# Computed lattice parameter a and band gap for a set of crystals of space group P-43m that contain phosphorus

We compute the lattice parameter a and band gap of 19 crystals of space group P-43m that contain phosphorus with r2SCAN, using GPAW 26.7.0, and collect the results in the table below. The mean atomic mass does not come from the calculations but follows directly from the formula.

| crystal | a (Å) | mean atomic mass (u) | band gap (eV) |
|---|---|---|---|
| Ga3BP4 | 5.251 | 42.98 | 1.3 |
| Mg3Pd3P4 | 5.742 | 51.61 | 0.0 |
| In3BP4 | 5.562 | 59.90 | 0.7 |
| AlGa3P4 | 5.480 | 45.01 | 1.9 |
| GaB3P4 | 4.798 | 28.26 | 0.6 |
| Al4AsP3 | 5.530 | 34.47 | 1.6 |
| Hg3Sb2P4 | 6.223 | 107.69 | 0.0 |
| Nb2Cd3P4 | 5.834 | 71.88 | 0.0 |
| Al4SbP3 | 5.651 | 40.33 | 0.9 |
| Mg3Cu3P4 | 5.629 | 38.74 | 0.0 |
| AlIn3P4 | 5.789 | 61.92 | 1.7 |
| Zn3Sb2P4 | 5.959 | 62.62 | 0.0 |
| Mg3Zn3P4 | 5.789 | 39.30 | 1.2 |
| Mg3Sb2P4 | 6.126 | 48.93 | 0.0 |
| Al3BP4 | 5.258 | 26.96 | 1.3 |
| Cu3Sb2P4 | 5.751 | 62.01 | 0.0 |
| GaIn3P4 | 5.796 | 67.26 | 1.2 |
| AlB3P4 | 4.805 | 22.91 | 1.2 |
| In4AsP3 | 5.948 | 78.39 | 0.8 |

With 6.223 Å, Hg3Sb2P4 reaches the largest lattice parameter a of the set. GaB3P4 marks the other end with 4.798 Å. The lattice parameter a and the mean atomic mass follow a common trend: where the lattice parameter a is larger, the mean atomic mass is usually higher too. Mg3Zn3P4 and In3BP4 illustrate a departure: the lattice parameter a is 5.789 Å for Mg3Zn3P4 and 5.562 Å for In3BP4, but the mean atomic mass of Mg3Zn3P4 (39.30 u) is lower than that of In3BP4 (59.90 u). The 5 crystals that contain boron have a mean lattice parameter a of 5.135 Å, and the remaining ones a mean lattice parameter a of 5.803 Å. The lattice parameter a follows no steady direction through Al3BP4 5.258 Å, Ga3BP4 5.251 Å, In3BP4 5.562 Å, although only a single element descends its group.